**Computed volume per atom, Fermi velocity and maximum atomic spin moment for crystals that contain silver**

Using the unnamed code at the r2SCAN level, we obtained the volume per atom, Fermi velocity and maximum atomic spin moment of 10 crystals that contain silver, as listed below. Mean atomic masses were taken from the formulas and are not results of the calculations.

```json
[
  {"crystal": "NiAgO2", "structure": "R-3m", "volume per atom (Å³)": 11.32, "mean atomic mass (u)": 49.6, "mean Fermi velocity (×10⁵ m/s)": 2.55, "max. spin moment of an atom (μB)": 1.00},
  {"crystal": "TiAg", "structure": "I4_1/amd", "volume per atom (Å³)": 17.24, "mean atomic mass (u)": 77.9, "mean Fermi velocity (×10⁵ m/s)": 4.13, "max. spin moment of an atom (μB)": 1.28},
  {"crystal": "MnAg", "structure": "CsCl type", "volume per atom (Å³)": 16.67, "mean atomic mass (u)": 81.4, "mean Fermi velocity (×10⁵ m/s)": 8.47, "max. spin moment of an atom (μB)": 4.22},
  {"crystal": "NiAg", "structure": "P4/mmm", "volume per atom (Å³)": 13.79, "mean atomic mass (u)": 83.3, "mean Fermi velocity (×10⁵ m/s)": 3.35, "max. spin moment of an atom (μB)": 0.47},
  {"crystal": "NiAg", "structure": "R-3m", "volume per atom (Å³)": 13.91, "mean atomic mass (u)": 83.3, "mean Fermi velocity (×10⁵ m/s)": 3.96, "max. spin moment of an atom (μB)": 0.59},
  {"crystal": "MnInAgPd", "structure": "F-43m", "volume per atom (Å³)": 17.03, "mean atomic mass (u)": 96.0, "mean Fermi velocity (×10⁵ m/s)": 9.31, "max. spin moment of an atom (μB)": 4.27},
  {"crystal": "InFeAgPd", "structure": "F-43m", "volume per atom (Å³)": 16.40, "mean atomic mass (u)": 96.2, "mean Fermi velocity (×10⁵ m/s)": 5.24, "max. spin moment of an atom (μB)": 3.31},
  {"crystal": "TmInAg2", "structure": "Heusler", "volume per atom (Å³)": 20.99, "mean atomic mass (u)": 124.9, "mean Fermi velocity (×10⁵ m/s)": 1.44, "max. spin moment of an atom (μB)": 1.55},
  {"crystal": "InAgPdRe", "structure": "F-43m", "volume per atom (Å³)": 17.01, "mean atomic mass (u)": 128.8, "mean Fermi velocity (×10⁵ m/s)": 6.70, "max. spin moment of an atom (μB)": 2.08},
  {"crystal": "GdAg", "structure": "CsCl type", "volume per atom (Å³)": 24.31, "mean atomic mass (u)": 132.6, "mean Fermi velocity (×10⁵ m/s)": 4.25, "max. spin moment of an atom (μB)": 7.27}
]
```

A larger maximum atomic spin moment is, for most entries, accompanied by a higher Fermi velocity. Exceptions do occur. TmInAg2 has a larger maximum atomic spin moment than NiAg (R-3m) (1.55 μB against 0.59 μB), yet its Fermi velocity is lower (1.44 ×10⁵ m/s against 3.96 ×10⁵ m/s). At 7.27 μB, the maximum atomic spin moment of GdAg is the largest in the table. That of NiAg (P4/mmm), 0.47 μB, is the smallest.